Listed below are the distance to the site's neighbours and change in volume per atom of 12 cadmium-doped crystals. All values are calculated, with PBE+D3(BJ) as the method and the unnamed code as the program.

\begin{tabular}{lrrrr}
\hline
crystal & crystal structure & defect & mean distance to neighbours (Å) & change in volume (\%) \\
\hline
Sr3Fe2Br2O5 & I4/mmm & Cd-doped, cell of 24 atoms & 2.1762 & 3.97 \\
GaIn3Se4 & Cm & Cd-doped, +1\% biaxial strain in the (10-10) plane, cell of 32 atoms & 2.6813 & 0.98 \\
GaIn2Se3 & P1 & Cd-doped, cell of 36 atoms & 2.6707 & 0.31 \\
Al3Ga5Se8 & P3m1 & Cd-doped, cell of 64 atoms & 2.6055 & 0.05 \\
Ga2In2TeSe3 & P3m1 & Cd-doped, cell of 32 atoms & 2.6771 & -0.06 \\
InSe & R3m & Cd-doped, cell of 28 atoms & 2.6907 & -0.61 \\
InTe & P6\_3/mmc & Cd-doped, cell of 32 atoms & 2.8083 & -0.77 \\
GaInS2 & R3m & Cd-doped, cell of 28 atoms & 2.5415 & -0.99 \\
GaIn3Te2Se2 & P3m1 & Cd-doped, cell of 32 atoms & 2.7935 & -0.99 \\
GaIn3S4 & P3m1 & Cd-doped, cell of 32 atoms & 2.5807 & -1.03 \\
Ga3InS4 & P3m1 & Cd-doped, cell of 32 atoms & 2.5209 & -1.21 \\
Ga3InSe3S & P3m1 & Cd-doped, +2\% biaxial strain in the (0001) plane, cell of 32 atoms & 2.6075 & -1.63 \\
\hline
\end{tabular}

The largest distance to the site's neighbours in the table belongs to Cd-doped InTe (2.8083 Å), the smallest to Cd-doped Sr3Fe2Br2O5 (2.1762 Å). No clear relation between distance to the site's neighbours and change in volume per atom is apparent in this table. The 3 crystals that contain tellurium have a mean distance to the site's neighbours of 2.7596 Å, compared with 2.5639 Å for the others.